### Computed outward shift of the neighbours, maximum gap near the Fermi level and maximum shift of a host atom for point defects in crystals that contain lead

The table lists 12 point defects in crystals that contain lead with their outward shift of the neighbours, maximum gap near the Fermi level and maximum shift of a host atom. All values were calculated with PBE in VASP.

| crystal | crystal structure | defect | mean outward shift of neighbours (Å) | max. gap near the Fermi level (eV) | max. shift of a host atom (Å) |
|---|---|---|---|---|---|
| ZrTi2Pb3O9 | P4mm | Ti vacancy (site 2 of 2), cell of 29 atoms | 0.583 | 0.7 | 1.33 |
| ZrTiPb2O6 | P4mm | O vacancy (next to 1 Zr), cell of 29 atoms | 0.401 | 1.2 | 0.59 |
| La2SnPbO6 | R-3 | La vacancy, cell of 29 atoms | 0.407 | 1.5 | 0.57 |
| PbSb2O6 | P-31m | Sb vacancy, cell of 26 atoms | 0.209 | 1.4 | 0.27 |
| Si4PbC5 | R3m | Pb-on-Si antisite (site 4 of 4), cell of 30 atoms | 0.269 | 0.3 | 0.27 |
| Mg4SnPbO8 | F-43m | Mg vacancy, cell of 27 atoms | 0.190 | 0.5 | 0.24 |
| TiSnPb2O6 | Pmm2 | Sn-on-Pb antisite, cell of 30 atoms | 0.032 | 1.7 | 0.23 |
| Pb3SeS2 | I4/mmm | Se vacancy, cell of 29 atoms | -0.095 | 0.3 | 0.12 |
| PbSe | rock salt | Pb-on-Se antisite, cell of 32 atoms | 0.095 | 0.2 | 0.09 |
| CdPbSeS | R3m | Se-on-S antisite, cell of 28 atoms | 0.060 | 0.6 | 0.08 |
| Pb2SeS | R-3m | Se-on-S antisite, cell of 28 atoms | 0.057 | 0.4 | 0.06 |
| Pb3TeSeS | P3m1 | S-on-Se antisite, cell of 24 atoms | -0.051 | 0.6 | 0.06 |

In general, a larger outward shift of the neighbours goes with a larger maximum shift of a host atom. The Se-on-S antisite in Pb2SeS and the Se vacancy in Pb3SeS2 go against this. The Se-on-S antisite in Pb2SeS has a larger outward shift of the neighbours (0.057 Å against -0.095 Å), yet its maximum shift of a host atom is smaller (0.06 Å against 0.12 Å). Of the crystals in the table, 3 contain titanium. They average 0.72 Å in maximum shift of a host atom. The remaining crystals average 0.20 Å.